Calculated values of basal-plane thermal expansion coefficient at 300 K and shear modulus for a set of crystals that contain nitrogen

Here you will find 8 crystals that contain nitrogen together with their basal-plane thermal expansion coefficient at 300 K and shear modulus. Every value comes from a PBEsol calculation run in VASP 6.6.1.

```
crystal    structure  basal-plane thermal expansion coefficient at 300 K (×10⁻⁶/K)  shear modulus (GPa)
InBPN           P3m1                                                             5                76.67
Sc2AlInN4       R-3m                                                             9               123.65
VN           WC type                                                             5               279.83
YScN2           P3m1                                                             8                50.90
AlBN2          P-4m2                                                             4               178.39
B3PN2          I-4m2                                                             3               253.39
Sr2NCl          R-3m                                                            15                32.12
B2PN            P3m1                                                             6               190.77
```

On the whole, shear modulus and basal-plane thermal expansion coefficient at 300 K move in opposite directions here: a higher shear modulus usually comes with a smaller basal-plane thermal expansion coefficient at 300 K. An example that goes the other way: the shear modulus of VN (279.83 GPa) is higher than that of AlBN2 (178.39 GPa), and still VN has a larger basal-plane thermal expansion coefficient at 300 K, 5 ×10⁻⁶/K compared with 4 ×10⁻⁶/K. The shear modulus spans from 32.12 GPa for Sr2NCl up to 279.83 GPa for VN.